Here are 7 crystals of space group Pm that contain nitrogen with their band gap, volume per atom and lattice parameter b. The values come from PBE calculations run in SIESTA.

```
crystal,band gap (eV),volume per atom (Å³),b (Å)
In4SbAs2N,0.000,27.585,4.25
Ga4SbAs2N,0.000,22.067,3.96
Al4SbAs2N,0.000,21.053,3.88
Ge2SnN4,0.661,14.168,3.24
Hf3Si3N8,2.059,13.464,3.21
Al2BAsN4,1.300,9.872,2.90
TaNb4C2N3,0.000,11.198,2.87
```

- The largest lattice parameter b belongs to In4SbAs2N (4.25 Å), the smallest to TaNb4C2N3 (2.87 Å).
- On the whole, lattice parameter b goes up with volume per atom: where the volume per atom is larger, the lattice parameter b tends to be larger too.
- TaNb4C2N3 and Al2BAsN4 go against this. TaNb4C2N3 has the larger volume per atom of the two (11.198 Å³ against 9.872 Å³), yet its lattice parameter b is smaller: 2.87 Å against 2.90 Å.
- Averaged over the 3 crystals that contain antimony, the lattice parameter b is 4.03 Å. For the rest it is 3.06 Å.